We compute the volume per atom and minimum direct gap of 9 crystals of space group I-4m2 with WC, using SIESTA, and collect the results in the table below. The mean atomic mass column reflects the composition only and is not a result of the calculations.

| crystal | volume per atom (Å³) | mean atomic mass (u) | minimum direct gap (eV) |
|---|---|---|---|
| ZrHfO4 | 14.1 | 56 | 4.163 |
| HfTiSi2O8 | 10.2 | 34 | 2.767 |
| Mg5Se4S | 26.1 | 47 | 2.611 |
| HfTiO4 | 12.6 | 48 | 2.507 |
| MgZn2S3 | 20.7 | 42 | 2.491 |
| Al5AsP4 | 21.2 | 33 | 1.501 |
| Ga5AsP4 | 21.0 | 55 | 1.420 |
| MgCd2SeS2 | 25.3 | 65 | 1.416 |
| In5AsP4 | 26.3 | 77 | 0.410 |

Of all entries, In5AsP4 shows the largest volume per atom, at 26.3 Å³, while HfTiSi2O8 shows the smallest volume per atom, at 10.2 Å³. The minimum direct gap and the volume per atom run in opposite directions: where the minimum direct gap is larger, the volume per atom is usually smaller. Compared with Ga5AsP4, Mg5Se4S has a larger minimum direct gap (2.611 eV against 1.420 eV), yet a larger volume per atom (26.1 Å³ against 21.0 Å³), contrary to the trend. The 3 crystals that contain oxygen have a mean volume per atom of 12.3 Å³, and the remaining ones a mean volume per atom of 23.4 Å³.